The table below lists the electron affinity, ionisation energy and band gap of 7 films that contain silicon. I calculated all values with LDA in Quantum ESPRESSO.

| crystal | crystal structure | film | electron affinity (eV) | ionisation energy (eV) | band gap (eV) |
|---|---|---|---|---|---|
| SiO2(110) | – | 12 Å, O at the surface | 4.24 | 8.062 | 3.83 |
| Si3N4(0001) | – | 7 Å, N at the surface | 4.16 | 5.998 | 1.84 |
| Si15Sb2N18(0001) | – | 7 Å, Sb at the surface | 3.90 | 5.434 | 1.53 |
| SiC(10-10) | wurtzite | 5.3 Å, H-capped | 1.98 | 5.244 | 3.27 |
| SiGe4(100) | C2/m | 5.7 Å, H-capped | 3.52 | 5.020 | 1.50 |
| Si3Ge(11-20) | P3m1 | 9.6 Å, H-capped | 3.60 | 4.786 | 1.19 |
| SiSn(100) | Pmma | 8.3 Å, H-capped | 3.61 | 4.644 | 1.04 |

Of all entries, SiO2(110) has the largest band gap, at 3.83 eV, and SiSn(100) the smallest, at 1.04 eV. I see a tendency for band gap and ionisation energy to go up together, with some exceptions. Not every pair fits. The ionisation energy of SiC(10-10) is lower than that of Si3N4(0001) (5.244 eV against 5.998 eV), although the band gap of SiC(10-10) is larger (3.27 eV against 1.84 eV).